# Calculated gap between filled and empty levels, distance to the site's neighbours and change in volume per atom of point defects in crystals that contain oxygen

For 7 point defects in crystals that contain oxygen, the gap between filled and empty levels, distance to the site's neighbours and change in volume per atom were determined by calculation. The method was r2SCAN+D3(BJ) and the code was the unnamed code.

```
crystal     crystal structure                      defect  gap between filled and empty levels (eV)  mean distance to neighbours (Å)  change in volume (%)
Ca3SnO                  Pm-3m   P-doped, cell of 40 atoms                                      0.00                           3.3528                 -1.52
BaSrHfTiO6              F-43m  La-doped, cell of 40 atoms                                      0.00                           2.7680                 -0.52
ScZn3AlO6                 R3m  Ga-doped, cell of 44 atoms                                      0.00                           1.8830                  0.58
V2O5                     Pmmn  Zr-doped, cell of 28 atoms                                      1.41                           2.0670                  0.99
LiNbO3                    R3c  Bi-doped, cell of 40 atoms                                      2.54                           2.0869                  1.13
Ta2O5                    Pmmn                       5% Ge                                      0.84                           2.4209                  2.65
LuVO4                  I4_1/a                    6.25% Se                                      1.32                           2.2438                  6.49
```

On the whole, the data show a positive tendency, with a larger change in volume per atom mostly found alongside a larger gap between filled and empty levels. One exception is Zr-doped V2O5 relative to Ta2O5 with 5% Ge. The gap between filled and empty levels is 1.41 eV for Zr-doped V2O5 and 0.84 eV for Ta2O5 with 5% Ge, but the change in volume per atom of Zr-doped V2O5, 0.99 %, is smaller than the 2.65 % of Ta2O5 with 5% Ge. Another deviation concerns Bi-doped LiNbO3 and LuVO4 with 6.25% Se. Although the gap between filled and empty levels of Bi-doped LiNbO3 is larger (2.54 eV versus 1.32 eV), its change in volume per atom is smaller (1.13 % versus 6.49 %).